Results for crystals that contain hafnium: mean nearest-neighbour distance and density

Below you will find mean nearest-neighbour distance and density of 10 crystals that contain hafnium. The numbers come from LDA calculations run in VASP 6.6.1. Mean atomic mass is listed for reference only. It comes from the formula, not from the calculations.

```
crystal             mean atomic mass (u)  mean nearest-neighbour distance (Å)  density (g/cm³)
Hf3SnO8 (C2/c)                      65.2                               2.0176           10.157
ZrHfSi2O8 (C222)                    37.8                               1.8187            5.660
HfTiSi2 (Pmc2_1)                    70.6                               2.4994            7.644
Sr2HfRuO6 (P4/mcc)                  55.1                               2.0958            7.397
Zr2HfFe (P4/mmm)                   104.2                               2.7871            9.671
HfGeO4 (Pc)                         52.5                               1.8558            8.621
HfVSi2 (Pmn2_1)                     71.4                               2.4668            8.181
HfSi2N4 (I-42d)                     41.5                               1.7767            6.825
HfWO5 (I4mm)                        63.2                               1.8591            5.557
Hf2TiSiO8 (I-4m2)                   46.7                               1.7690            6.993
```

For mean nearest-neighbour distance, the range runs from 1.7690 Å for Hf2TiSiO8 up to 2.7871 Å for Zr2HfFe. In most cases a higher mean atomic mass goes along with a larger mean nearest-neighbour distance. The trend breaks for Hf2TiSiO8 and ZrHfSi2O8. With 46.7 u against 37.8 u, the mean atomic mass of Hf2TiSiO8 is higher, while its mean nearest-neighbour distance of 1.7690 Å is smaller than the 1.8187 Å of ZrHfSi2O8.